For 11 crystals of space group R-3m, the density of states near the Fermi level and volume per atom were computed at the rev-vdW-DF2 level in VASP and are listed here.

```
crystal   DOS within 0.2 eV of the Fermi level (states/eV per atom)  volume per atom (Å³)
CoNiSi4                                                       0.192                  12.9
Nb2CS2                                                        0.313                  15.8
CuS2                                                          0.622                  16.1
P                                                             0.145                  16.1
PtTe                                                          0.487                  23.2
GeBi2Se4                                                      0.445                  25.7
As4Te3                                                        0.078                  26.0
Sc2Te2Se                                                      0.076                  26.9
CoSb2Te4                                                      0.588                  27.5
Sr2N                                                          0.337                  28.9
In2GeTe4                                                      0.293                  30.1
```

- Of the crystals in the table, CuS2 had the highest density of states near the Fermi level (0.622 states/eV per atom) and Sc2Te2Se the lowest density of states near the Fermi level (0.076 states/eV per atom).
- No clear trend linked the volume per atom to the density of states near the Fermi level in this set of crystals.
- A similar volume per atom did not mean a similar density of states near the Fermi level: Nb2CS2 had 15.8 Å³ and 0.313 states/eV per atom, CuS2 had 16.1 Å³ and 0.622 states/eV per atom.